Crystals of space group C2/m: band gaps

For this exercise I calculated the band gaps of 9 crystals of space group C2/m with RPBE+D3, running GPAW, and collected the results in the table below. The crystal structures come from an earlier relaxation with PBE. Unlike the other columns, the mean atomic mass needs no calculation beyond the formula. I expect the band gaps from RPBE+D3 to be smaller than measured, as is usually the case.

| crystal | mean atomic mass (u) | band gap (eV) |
|---|---|---|
| NaLiCO3 | 14.99 | 4.497 |
| Al2O3 | 20.39 | 4.407 |
| NaLi3C2O6 | 13.65 | 4.292 |
| Na2CO3 | 17.66 | 4.168 |
| Li2AgF3 | 29.79 | 2.256 |
| Mg2In2O5 | 39.80 | 1.889 |
| In2O3 | 55.53 | 0.746 |
| AuSbS2 | 95.71 | 0.000 |
| AuSbSe2 | 119.17 | 0.000 |

As a rule, where the band gap is larger, the mean atomic mass is lower. There are exceptions, such as NaLiCO3 and NaLi3C2O6: NaLiCO3 has the larger band gap (4.497 eV against 4.292 eV), yet its mean atomic mass is higher (14.99 u against 13.65 u). A mean band gap of 4.319 eV holds for the 3 crystals that contain carbon, and one of 1.550 eV for all others.